Point defects in crystals that contain rubidium: defect formation energy, maximum atomic spin moment and maximum gap near the Fermi level

Listed below are the defect formation energy, maximum atomic spin moment and maximum gap near the Fermi level of 11 point defects in crystals that contain rubidium, as calculated with r2SCAN in VASP.

```
crystal     crystal structure                                       defect  defect formation energy (eV)  max. spin moment of an atom (μB)  max. gap near the Fermi level (eV)
RbBe2BO3F2                R32                  B vacancy, cell of 35 atoms                        12.096                               0.8                                4.73
RbCdF3       cubic perovskite                 Cd vacancy, cell of 39 atoms                         7.816                               0.1                                4.13
RbZnF3       cubic perovskite                 Zn vacancy, cell of 34 atoms                         7.712                               0.1                                5.31
RbMgF3       cubic perovskite                 Rb vacancy, cell of 39 atoms                         7.314                               0.0                                8.22
CsRbH2                 P4/mmm            Cs interstitial, cell of 33 atoms                         4.702                               0.1                                2.69
Rb3TaO8                 I-42m  Rb vacancy (12-fold site), cell of 23 atoms                         4.541                               0.1                                3.80
Rb2MnS2                  Ibam                  S vacancy, cell of 29 atoms                         4.501                               4.4                                0.88
Rb4TeS                   R-3m   Rb vacancy (4-fold site), cell of 23 atoms                         2.964                               0.1                                2.20
Rb3KH2F2               I4/mmm                  H vacancy, cell of 31 atoms                         1.141                               0.0                                2.25
RbH                 rock salt                  H vacancy, cell of 31 atoms                         0.986                               0.0                                2.25
Rb3NbO8                 I-42m            Rb interstitial, cell of 25 atoms                         0.309                               0.5                                1.89
```

Of all entries, the B vacancy in RbBe2BO3F2 has the highest defect formation energy (12.096 eV) and the Rb interstitial in Rb3NbO8 the lowest (0.309 eV). On the whole, defect formation energy follows maximum gap near the Fermi level: where the maximum gap near the Fermi level is larger, the defect formation energy tends to be higher. Not every pair follows this. The H vacancy in RbH has a larger maximum gap near the Fermi level than the S vacancy in Rb2MnS2, 2.25 eV against 0.88 eV, yet its defect formation energy is lower: 0.986 eV against 4.501 eV. For the crystals that contain fluorine, 5 in number, the mean defect formation energy is 7.216 eV. The rest come to 3.001 eV.